Crystals of space group R3 and their calculated band gaps

We computed the band gaps of 8 crystals of space group R3 with LDA in VASP. The values are listed below. Before these calculations, the structures were relaxed with a different method, PBEsol. The column with the mean atomic mass contains no calculated values. These follow from the formula of each crystal.

```
crystal     band gap (eV)  mean atomic mass (u)
Zr3Nb3SnSb            0.0                    99
Al4CoPt3              0.0                    94
Al4NiPt3              0.0                    94
AlGa2InSe6            0.0                    76
Lu4Y2O9               4.1                    68
LuGaO3                3.2                    59
GaInO3                1.6                    47
Sc3AlO6               4.3                    26
```

The mean band gap is 3.3 eV for the 4 crystals that contain oxygen and 0.0 eV for all other entries. In most cases, a higher mean atomic mass goes together with a smaller band gap. The trend does not hold for Lu4Y2O9 and GaInO3. Although Lu4Y2O9 has the higher mean atomic mass of the two (68 u against 47 u), its band gap is larger than that of GaInO3 (4.1 eV against 1.6 eV).